### Band gap and volume per atom for a set of crystals of space group R-3m

We calculated the band gap and volume per atom for 16 crystals of space group R-3m using LAK in VASP 6.6.1, and the results are gathered in the table.

| crystal | band gap (eV) | volume per atom (Å³) |
|---|---|---|
| LiCoO2 | 2.233 | 8.2 |
| TiVC2 | 0.000 | 9.7 |
| Li4NF | 1.110 | 9.9 |
| AlCuO2 | 2.224 | 10.2 |
| ZrGeO4 | 2.193 | 10.3 |
| TiTaC2 | 0.000 | 10.9 |
| TiNbC2 | 0.000 | 11.1 |
| ZrTiC2 | 0.000 | 11.9 |
| CoNi4Si10 | 0.000 | 13.1 |
| Al4Ni3 | 0.000 | 13.2 |
| NaYO2 | 5.186 | 13.9 |
| SrLi4P2 | 1.687 | 17.9 |
| Cu3Au3Sn2 | 0.000 | 18.0 |
| AlP | 1.324 | 21.4 |
| Si3Ge2 | 0.755 | 21.8 |
| NaAgCl2 | 3.267 | 22.3 |

Knowing the band gap of a crystal here tells you little about its volume per atom, because the two do not track each other in any clear way. At 22.3 Å³, NaAgCl2 tops the table in volume per atom, while LiCoO2 sits at the bottom with 8.2 Å³.